Logged here are 11 crystals that contain zirconium with their mean nearest-neighbour distance and density, computed at the rMS-RPBEl level using VASP. The mean atomic mass given in the table is simply taken from the formula of each crystal.

| crystal | structure | mean nearest-neighbour distance (Å) | density (g/cm³) | mean atomic mass (u) |
|---|---|---|---|---|
| ZrTaC2 | P-3m1 | 2.2765 | 10.227 | 74.0 |
| Zr3Al3Cu2Rh | P-62m | 2.6126 | 6.383 | 65.0 |
| Zr2HfTiS8 | C222 | 2.4815 | 3.857 | 55.4 |
| ZrNbN2 | P4/mmm | 2.2494 | 7.732 | 53.0 |
| Zr2HfTiS6O2 | C2 | 2.2136 | 3.817 | 52.8 |
| ZrC | rock salt | 2.3567 | 6.548 | 51.6 |
| Zr2HfTiS4O4 | C2 | 2.1147 | 4.450 | 50.1 |
| Zr2HfTiS2O6 | C2 | 2.0298 | 4.612 | 47.4 |
| Zr2HfTiO8 | C222 | 2.0251 | 5.402 | 44.7 |
| ZrO2 | P2_1/c | 2.0901 | 5.659 | 41.1 |
| ZrO2 | P4_2/nmc | 2.0718 | 5.880 | 41.1 |

Mean nearest-neighbour distance runs from 2.0251 Å for Zr2HfTiO8 up to 2.6126 Å for Zr3Al3Cu2Rh. On the whole, crystals with a higher mean atomic mass also have a larger mean nearest-neighbour distance. The tendency is not without exceptions. It does not hold for ZrTaC2 against Zr2HfTiS8: mean atomic mass 74.0 u against 55.4 u, but mean nearest-neighbour distance 2.2765 Å against 2.4815 Å, so the mean nearest-neighbour distance of ZrTaC2 is smaller.